### Electron affinity and minimum direct gap of films that contain lithium

For 6 films that contain lithium we calculated electron affinity and minimum direct gap with r2SCAN+D3(BJ), using GPAW, and collected the results in the table. Structural relaxation was done beforehand, with PBE.

| crystal | crystal structure | film | electron affinity (eV) | minimum direct gap (eV) |
|---|---|---|---|---|
| LiI(110) | rock salt | 17.0 Å | 1.706 | 4.5 |
| LiGaSe2(11-20) | R3m | 4.1 Å | 3.542 | 3.0 |
| Li2CO3(001) | C2/c | 11.5 Å | 0.654 | 5.9 |
| NaLiC2(100) | Imm2 | 8.1 Å | 0.847 | 4.0 |
| LiBeAs(100) | P4/nmm | 11.3 Å | 2.773 | 2.0 |
| Li2InCuP2(001) | – | 7 Å, Li at the surface | 2.554 | 1.0 |

Li2CO3(001) tops the table in minimum direct gap with 5.9 eV, while Li2InCuP2(001) comes last with 1.0 eV. There is a tendency for the minimum direct gap to be smaller in crystals whose electron affinity is larger. The tendency does not hold for LiGaSe2(11-20) and Li2InCuP2(001). The electron affinity of LiGaSe2(11-20) is larger, at 3.542 eV against 2.554 eV, but its minimum direct gap is larger: 3.0 eV against 1.0 eV.